The table below lists 6 crystals of the WC type with their lattice parameter c, density and mean nearest-neighbour distance, all calculated with r2SCAN+D3(BJ)-ATM in the unnamed code.

| crystal | c (Å) | density (g/cm³) | mean nearest-neighbour distance (Å) |
|---|---|---|---|
| LuSc | 5.28 | 6.88 | 3.293 |
| HfAl | 4.82 | 8.88 | 2.980 |
| LuTe | 3.96 | 9.22 | 3.036 |
| ZrTe | 3.86 | 7.59 | 2.915 |
| TiTe | 3.63 | 6.97 | 2.779 |
| MoP | 3.18 | 7.38 | 2.446 |

- There is a tendency for the lattice parameter c to be larger where the mean nearest-neighbour distance is larger.
- LuTe has a larger mean nearest-neighbour distance than HfAl (3.036 Å vs. 2.980 Å), yet the lattice parameter c of LuTe is smaller: 3.96 Å vs. 4.82 Å.
- Of all entries, LuSc has the largest mean nearest-neighbour distance (3.293 Å), while the mean nearest-neighbour distance of MoP is smallest (2.446 Å).